**Formation energy and density of states near the Fermi level of crystals that contain zirconium**

The rows hold 9 crystals that contain zirconium. Their formation energy and density of states near the Fermi level are calculated values, obtained with r2SCAN in GPAW 26.7.0. Mean atomic masses follow from the formulas. They are not results of the calculations.

| crystal | structure | mean atomic mass (u) | formation energy (eV/atom) | DOS within 0.2 eV of the Fermi level (states/eV per atom) |
|---|---|---|---|---|
| ZrHf5S2 | C2 | 130.97 | -0.729 | 0.617 |
| ZrRuSb | P31m | 104.68 | -0.652 | 0.437 |
| ZrCd3 | I4/mmm | 107.11 | -0.098 | 0.432 |
| ZrTiSiGe | Pmm2 | 59.95 | -0.521 | 0.431 |
| Zr2TaMoC4 | C2/m | 63.42 | -0.746 | 0.341 |
| Zr4HfN5 | Immm | 61.34 | -1.941 | 0.307 |
| Zr4CN3 | Cmmm | 52.37 | -1.773 | 0.288 |
| ZrTa3C4 | C2/m | 85.26 | -0.831 | 0.285 |
| Zr2HfMoN4 | C2/m | 64.11 | -1.575 | 0.171 |

- The density of states near the Fermi level ranges from 0.171 states/eV per atom for Zr2HfMoN4 to 0.617 states/eV per atom for ZrHf5S2.
- Where the density of states near the Fermi level is higher, the formation energy is mostly higher too.
- ZrHf5S2 breaks the tendency. With 0.617 states/eV per atom, its density of states near the Fermi level is higher than the 0.432 states/eV per atom of ZrCd3. Its formation energy of -0.729 eV/atom is lower than the -0.098 eV/atom of ZrCd3.
- Here too the tendency fails. The density of states near the Fermi level of Zr4HfN5 (0.307 states/eV per atom) is higher than that of ZrTa3C4 (0.285 states/eV per atom), but the formation energy of Zr4HfN5 (-1.941 eV/atom) is lower than that of ZrTa3C4 (-0.831 eV/atom).
- The crystals that contain nitrogen, 3 of them, have a mean density of states near the Fermi level of 0.255 states/eV per atom. For those that do not, it is 0.424 states/eV per atom.